Crystals that contain niobium: volume per atom and density of states near the Fermi level

Calculated volume per atom and density of states near the Fermi level for 11 crystals that contain niobium are given in the table. The calculations used PBE as implemented in SIESTA. The mean atomic mass follows from the formula alone and was not calculated.

```
crystal    structure  mean atomic mass (u)  volume per atom (Å³)  DOS within 0.2 eV of the Fermi level (states/eV per atom)
TaNb2WP4         R3m                 84.31                16.544                                                      0.872
NbW             Cmmm                138.37                17.000                                                      0.674
TiNbO4          Cmmm                 34.13                11.386                                                      0.590
Nb2Se5        I4/mmm                 82.95                40.653                                                      0.543
Nb2SnC      P6_3/mmc                 79.13                16.156                                                      0.453
ZrNbCN        P4/mmm                 52.54                11.859                                                      0.372
TiNbC2        P4/mmm                 41.20                10.826                                                      0.326
NbRuPb2O6     P4/mmm                 70.44                13.217                                                      0.279
NbW2Si6         Fmmm                 69.90                14.071                                                      0.272
TaNb2WB4         R3m                 74.23                11.943                                                      0.268
Ba2HfNbO6     P4/mmm                 64.21                14.486                                                      0.246
```

There is a general tendency for the volume per atom to be larger in crystals whose mean atomic mass is higher, with some departures. An exception is TaNb2WB4: its mean atomic mass (74.23 u) is higher than that of Ba2HfNbO6 (64.21 u), yet its volume per atom (11.943 Å³) is smaller than that of Ba2HfNbO6 (14.486 Å³).